**Films with (11-20) faces: calculated electron affinity and band gap**

This table gives electron affinity and band gap for 9 films with (11-20) faces. The values are not measured. They were calculated with r2SCAN+rVV10, using the unnamed code. All structures had first been relaxed with PBEsol. The properties were then calculated with another method.

<table>
<tr><th>crystal</th><th>crystal structure</th><th>film</th><th>electron affinity (eV)</th><th>band gap (eV)</th></tr>
<tr><td>CdHg4Te4Se(11-20)</td><td>R3m</td><td>6.8 Å</td><td>4.121</td><td>1.1</td></tr>
<tr><td>AlInAsP(11-20)</td><td>R3m</td><td>4.1 Å</td><td>3.622</td><td>2.2</td></tr>
<tr><td>Zn3Hg2TeS4(11-20)</td><td>–</td><td>8 Å, Te at the surface</td><td>3.901</td><td>1.9</td></tr>
<tr><td>GaIn3AsN3(11-20)</td><td>P3m1</td><td>7.1 Å</td><td>4.575</td><td>0.1</td></tr>
<tr><td>Al2GaSb3(11-20)</td><td>P3m1</td><td>8.7 Å</td><td>4.135</td><td>0.9</td></tr>
<tr><td>La3YO6(11-20)</td><td>P3m1</td><td>5.8 Å</td><td>1.051</td><td>2.9</td></tr>
<tr><td>CaFeSO(11-20)</td><td>P6_3mc</td><td>7.5 Å</td><td>3.050</td><td>0.6</td></tr>
<tr><td>GeSnPb3C3(11-20)</td><td>P3m1</td><td>7.9 Å</td><td>4.507</td><td>0.4</td></tr>
<tr><td>In3AsPN(11-20)</td><td>P3m1</td><td>6.0 Å</td><td>4.483</td><td>0.7</td></tr>
</table>

The table shows a tendency for the band gap to decrease as the electron affinity increases. Some crystals do not fit this tendency. The tendency does not hold for CdHg4Te4Se(11-20) and CaFeSO(11-20). For CdHg4Te4Se(11-20), the electron affinity is 4.121 eV and the band gap is 1.1 eV. For CaFeSO(11-20), they are 3.050 eV and 0.6 eV. So CdHg4Te4Se(11-20) has the larger electron affinity but the larger band gap. The largest band gap in the table belongs to La3YO6(11-20) (2.9 eV), and the smallest to GaIn3AsN3(11-20) (0.1 eV).